## Calculated density of states near the Fermi level and degree of spin polarisation near the Fermi level of crystals that contain cobalt

Listed below are 7 crystals that contain cobalt together with their density of states near the Fermi level and degree of spin polarisation near the Fermi level. All values were calculated with PBEsol using SIESTA.

| crystal | structure | DOS within 0.2 eV of the Fermi level (states/eV per atom) | degree of spin polarisation (%) |
|---|---|---|---|
| BaLaCo2O6 | P4/mmm | 0.805 | 77.64 |
| NbCo2Ni | P4/mmm | 0.867 | 24.93 |
| CoCuPt | P3m1 | 0.926 | 63.10 |
| MnCoNi | I4mm | 1.545 | 7.22 |
| Ti2CoCu | P4/mmm | 1.267 | 1.78 |
| NbCo | WC type | 1.301 | 8.91 |
| MnFe5Co2Pd2 | Amm2 | 0.924 | 19.14 |

Among the listed crystals, the degree of spin polarisation near the Fermi level is highest for BaLaCo2O6, at 77.64 %, and lowest for Ti2CoCu, at 1.78 %. Degree of spin polarisation near the Fermi level and density of states near the Fermi level tend to run in opposite directions: where the degree of spin polarisation near the Fermi level is higher, the density of states near the Fermi level is mostly lower. This does not hold for every pair. CoCuPt has a higher degree of spin polarisation near the Fermi level than NbCo2Ni (63.10 % against 24.93 %), but a higher density of states near the Fermi level (0.926 states/eV per atom against 0.867 states/eV per atom).